## Mean nearest-neighbour distance and surface energy of films that contain iridium

The table below lists the mean nearest-neighbour distance and surface energy of 14 films that contain iridium. All values were calculated with PBE using VASP 6.6.1.

| crystal | crystal structure | film | mean nearest-neighbour distance (Å) | surface energy (J/m²) |
|---|---|---|---|---|
| RhIr(110) | Pmmm | 6.7 Å | 2.666 | 2.18 |
| AgIrRu2(110) | Pmmm | 8.9 Å | 2.624 | 1.78 |
| Al2PtIr(110) | P4/mmm | 6.1 Å | 2.618 | 1.88 |
| PdIr(110) | P4/mmm | 3.9 Å | 2.583 | 2.03 |
| LaNiIrAs2(100) | P4/nmm | 4.4 Å | 2.482 | 0.86 |
| Co4Ir(100) | C2/m | 7.3 Å | 2.445 | 2.21 |
| Co2Ir(11-20) | CdI2 type | 6.6 Å | 2.422 | 2.42 |
| PtIrSi2(010) | Pmc2_1 | 12.2 Å | 2.394 | 2.08 |
| Ir2P(111) | antifluorite | 6.5 Å | 2.380 | 1.83 |
| NiIrSi2(100) | Pmn2_1 | 5.2 Å | 2.310 | 1.91 |
| ZnIr2B2(101) | I4/mmm | 8.7 Å | 2.198 | 2.11 |
| RhIrO4(010) | Cmmm | 9.7 Å | 1.969 | 1.12 |
| IrO2(001) | rutile | 6.4 Å | 1.925 | 2.18 |
| Li2IrReO6(11-20) | R-3 | 7.7 Å | 1.886 | 1.20 |

Of all the crystals listed, RhIr(110) has the largest mean nearest-neighbour distance, at 2.666 Å. The smallest mean nearest-neighbour distance belongs to Li2IrReO6(11-20), at 1.886 Å. The mean nearest-neighbour distance and the surface energy seem to vary independently of each other in this table.